## Computed Fermi velocity, formation energy and density of selected crystals of space group F-43m

For 7 crystals of space group F-43m, the Fermi velocity, formation energy and density were calculated with PBEsol using VASP, and the results are given below.

| crystal | mean Fermi velocity (×10⁵ m/s) | formation energy (eV/atom) | density (g/cm³) |
|---|---|---|---|
| Ag2HgGe | 8.6 | 0.1806 | 10.97 |
| CaLiPb2 | 6.2 | -0.2839 | 6.95 |
| LaCdCuPd | 5.5 | -0.3486 | 8.69 |
| CaLiAlAu | 5.2 | -0.4067 | 6.21 |
| YMgScOs | 4.0 | -0.1652 | 7.35 |
| MgZrRuSn | 3.4 | -0.2352 | 7.66 |
| CoNi2W | 2.0 | 0.0551 | 12.96 |

The formation energy ranges from -0.4067 eV/atom for CaLiAlAu to 0.1806 eV/atom for Ag2HgGe. Crystals with a higher density mostly have a higher formation energy as well. Compared with YMgScOs, LaCdCuPd has a higher density (8.69 g/cm³ against 7.35 g/cm³) but a lower formation energy (-0.3486 eV/atom against -0.1652 eV/atom), which runs against the trend.